## Crystals that contain hafnium, calculated band gaps

The band gaps shown here for 13 crystals that contain hafnium are calculated values. VASP was used, with HSE06 as the method. Prior to these calculations, the structures were relaxed with r2SCAN. The mean atomic mass is not a calculated result but follows from the formula.

```
crystal                mean atomic mass (u)  band gap (eV)
Hf3Ti3Si4 (Amm2)                       79.1           0.00
HfTi5Sn4 (P4/m)                        89.3           0.00
Zr3HfS8 (Cmmm)                         59.1           0.44
HfAlIrRu (F-43m)                      124.7           0.63
HfRuTe (half-Heusler)                 135.7           0.79
Hf2SnPb3O9 (Amm2)                      82.8           3.86
HfTiPb2O6 (R3m)                        73.7           4.04
Ba3HfSn2O9 (P-3m1)                     64.8           4.33
Hf3SiO8 (Immm)                         57.6           4.40
HfSiO4 (P-42_1m)                       45.1           4.87
Ba2ZrHfO6 (Fm-3m)                      64.0           4.90
HfSiO4 (I4_1md)                        45.1           5.08
ZrHf3O8 (P-43m)                        62.9           5.96
```

In general, the band gap is smaller where the mean atomic mass is higher. This does not hold for every pair. HfTiPb2O6 has a higher mean atomic mass than Zr3HfS8 (73.7 u against 59.1 u), but a larger band gap (4.04 eV against 0.44 eV). Averaged over the 8 crystals that contain oxygen, the band gap is 4.68 eV. For the remaining crystals, the average is 0.37 eV.